The table below gives the volume per atom and density of 10 crystals that contain selenium, calculated with PBE in VASP. The mean atomic mass in the table is not a calculated result. It follows directly from the chemical formula.

| crystal | structure | mean atomic mass (u) | volume per atom (Å³) | density (g/cm³) |
|---|---|---|---|---|
| PbSe | NiAs type | 143 | 30.2 | 7.87 |
| GaBiSe3 | R3m | 103 | 26.5 | 6.47 |
| IrSe4 | Cmmm | 102 | 21.4 | 7.88 |
| SnSe2 | I4_1/amd | 92 | 30.4 | 5.03 |
| GaInSe | Cmmm | 88 | 27.6 | 5.29 |
| MoSe3 | ReO3 type | 83 | 30.2 | 4.57 |
| Si2Sb2Se | P-3m1 | 76 | 22.9 | 5.50 |
| Mg3CdSe4 | Pm | 63 | 21.8 | 4.78 |
| Se3S2 | P6/mmm | 60 | 21.3 | 4.70 |
| Ti2SeS | P6_3/mmc | 52 | 16.5 | 5.20 |

As a rule, the crystals with a higher mean atomic mass also have a higher density, though the rule is not strict. The tendency does not hold everywhere. Take MoSe3 and Ti2SeS: MoSe3 has the higher mean atomic mass, 83 u against 52 u, but its density of 4.57 g/cm³ is lower than the 5.20 g/cm³ of Ti2SeS. Although the atoms of MoSe3 are heavier than those of Ti2SeS, MoSe3 is the less dense of the two. This comes from the volume per atom: 30.2 Å³ for MoSe3 against 16.5 Å³ for Ti2SeS. Since density is mass per volume, the larger volume outweighs the larger mass. Here is a further case. Compare SnSe2, whose mean atomic mass is 92 u, with Si2Sb2Se, whose mean atomic mass is 76 u. Although SnSe2 has the higher mean atomic mass, its density of 5.03 g/cm³ is lower than the 5.50 g/cm³ found for Si2Sb2Se. The comparison of SnSe2 and Si2Sb2Se shows that mass alone does not set the density. SnSe2 has the heavier atoms, yet its volume per atom of 30.4 Å³ exceeds the 22.9 Å³ of Si2Sb2Se by enough to make SnSe2 the less dense crystal. With 103 u and 102 u, GaBiSe3 and IrSe4 are almost equal in mean atomic mass, yet the density is 6.47 g/cm³ for GaBiSe3 and 7.88 g/cm³ for IrSe4. The density runs from 4.57 g/cm³ for MoSe3 up to 7.88 g/cm³ for IrSe4.